### Calculated gap between filled and empty levels, maximum atomic spin moment and distance to the site's neighbours for nickel-doped crystals

For 9 nickel-doped crystals, the gap between filled and empty levels, maximum atomic spin moment and distance to the site's neighbours given here come from r2SCAN calculations run in the unnamed code.

| crystal | crystal structure | defect | gap between filled and empty levels (eV) | max. spin moment of an atom (μB) | mean distance to neighbours (Å) |
|---|---|---|---|---|---|
| LiNbO3 | R-3 | Ni-doped, cell of 40 atoms | 0.00 | 1.397 | 2.121 |
| SiC | P3m1 | Ni-doped, cell of 70 atoms | 0.00 | 1.036 | 1.953 |
| Cu2ZnSnSe4 | I-4 | Ni-doped, cell of 32 atoms | 0.00 | 0.892 | 2.377 |
| Mg2ZnCd3O6 | Cm | Ni-doped, cell of 24 atoms | 0.18 | 1.560 | 1.963 |
| ZnAlInO4 | Imma | Ni-doped, cell of 28 atoms | 0.28 | 0.838 | 1.971 |
| Cd2AgCCl | P4mm | Ni-doped, cell of 30 atoms | 0.42 | 0.796 | 1.909 |
| BaCu2O2 | I4_1/amd | Ni-doped, cell of 30 atoms | 1.00 | 0.888 | 1.815 |
| AlN | wurtzite | Ni-doped, cell of 72 atoms | 1.54 | 1.771 | 1.941 |
| LiSiBO4 | I-4 | Ni-doped, cell of 35 atoms | 1.74 | 1.899 | 1.809 |

Ni-doped Cu2ZnSnSe4 has the largest distance to the site's neighbours in the table (2.377 Å), and Ni-doped LiSiBO4 has the smallest distance to the site's neighbours (1.809 Å). The distance to the site's neighbours tends to run against the gap between filled and empty levels: a larger gap between filled and empty levels usually comes with a smaller distance to the site's neighbours. Compare Ni-doped ZnAlInO4 with Ni-doped SiC: the gap between filled and empty levels is 0.28 eV against 0.00 eV, while the distance to the site's neighbours is 1.971 Å against 1.953 Å, so the distance to the site's neighbours of Ni-doped ZnAlInO4 is larger despite its larger gap between filled and empty levels.